This page collects calculated maximum shift of a host atom and outward shift of the neighbours for 14 point defects in crystals that contain titanium. The calculations were carried out in the unnamed code at the r2SCAN+D3(BJ) level.

| crystal | crystal structure | defect | max. shift of a host atom (Å) | mean outward shift of neighbours (Å) |
|---|---|---|---|---|
| TiSnS4 | P-3m1 | S vacancy (next to 3 Sn), cell of 23 atoms | 1.16 | -0.1 |
| ZrTiH2 | Pmmm | Ti vacancy, cell of 31 atoms | 0.11 | -0.1 |
| TiS2 | CdI2 type | S-on-Ti antisite, cell of 27 atoms | 0.08 | -0.1 |
| Ti3Ga | P6_3/mmc | Ti vacancy, cell of 23 atoms | 0.18 | 0.0 |
| TiNb2PtS8 | P3m1 | Nb vacancy (site 1 of 2), cell of 35 atoms | 0.22 | 0.0 |
| TiTaAl2 | P4/mmm | Ta vacancy, cell of 31 atoms | 0.02 | 0.0 |
| Ti3Al8W | Amm2 | Al-on-Ti antisite (site 3 of 3), cell of 36 atoms | 0.09 | 0.0 |
| TiSe2 | P6_3mc | Ti vacancy, cell of 23 atoms | 0.82 | 0.0 |
| Ti8C5 | R-3m | C vacancy (site 1 of 3), cell of 25 atoms | 0.06 | 0.1 |
| TiPt2SnSe8 | P3m1 | Ti-on-Pt antisite (site 1 of 2), cell of 36 atoms | 0.10 | 0.1 |
| Ba2HfTiO6 | Fm-3m | Ba vacancy, cell of 39 atoms | 0.07 | 0.1 |
| ZrTiS4 | P-3m1 | Zr-on-Ti antisite, cell of 24 atoms | 0.09 | 0.1 |
| TiTaMo2S8 | Pmm2 | S-on-Mo antisite (site 1 of 2), cell of 24 atoms | 0.21 | 0.1 |
| Zr2TiSe4S2 | P3m1 | Zr vacancy (next to 3 S and 3 Se), cell of 35 atoms | 1.12 | 0.2 |

Of all crystals in the table, the Ta vacancy in TiTaAl2 has the smallest maximum shift of a host atom (0.02 Å) and the S vacancy in TiSnS4 the largest (1.16 Å). Between maximum shift of a host atom and outward shift of the neighbours, no clear connection can be made out for these crystals. Among the listed crystals, 3 contain selenium. Their mean maximum shift of a host atom is 0.68 Å, against 0.21 Å for the others.